### Computed work function and density of states near the Fermi level for a set of films with (001) faces

Calculated values (rVV10, Quantum ESPRESSO 7.5) of the work function and density of states near the Fermi level for 8 films with (001) faces follow. The geometries come from a prior relaxation with PBEsol.

```
crystal         crystal structure                    film  work function (eV)  DOS within 0.2 eV of the Fermi level (states/eV per atom)
Ti3Sn(001)                   Cmcm                   9.4 Å                 4.5                                                       1.38
Pd3Bi2As4(001)                  –  9 Å, Bi at the surface                 4.5                                                       0.51
IrSi(001)                    Pnma                  12.5 Å                 5.0                                                       0.47
PdAs2(001)                      –  9 Å, As at the surface                 5.0                                                       0.46
Hf2NbN3(001)                 Immm                  19.0 Å                 4.0                                                       0.42
ZrN(001)                rock salt                  11.4 Å                 2.6                                                       0.36
HfN(001)                rock salt                  13.5 Å                 2.7                                                       0.30
CaSi(001)                    Cmcm                  13.5 Å                 3.4                                                       0.23
```

The highest density of states near the Fermi level in the table belongs to Ti3Sn(001) (1.38 states/eV per atom), the lowest to CaSi(001) (0.23 states/eV per atom). As a rule, a higher density of states near the Fermi level goes with a larger work function, though not in every case. An exception: Ti3Sn(001), with density of states near the Fermi level 1.38 states/eV per atom, has a work function of 4.5 eV, while IrSi(001), with density of states near the Fermi level 0.47 states/eV per atom, has 5.0 eV. So Ti3Sn(001) has the higher density of states near the Fermi level, but its work function is smaller. Likewise, Pd3Bi2As4(001) and PdAs2(001) do not follow the trend. Of the two, Pd3Bi2As4(001) has the higher density of states near the Fermi level (0.51 states/eV per atom against 0.46 states/eV per atom), while its work function, 4.5 eV, is smaller than the 5.0 eV of PdAs2(001).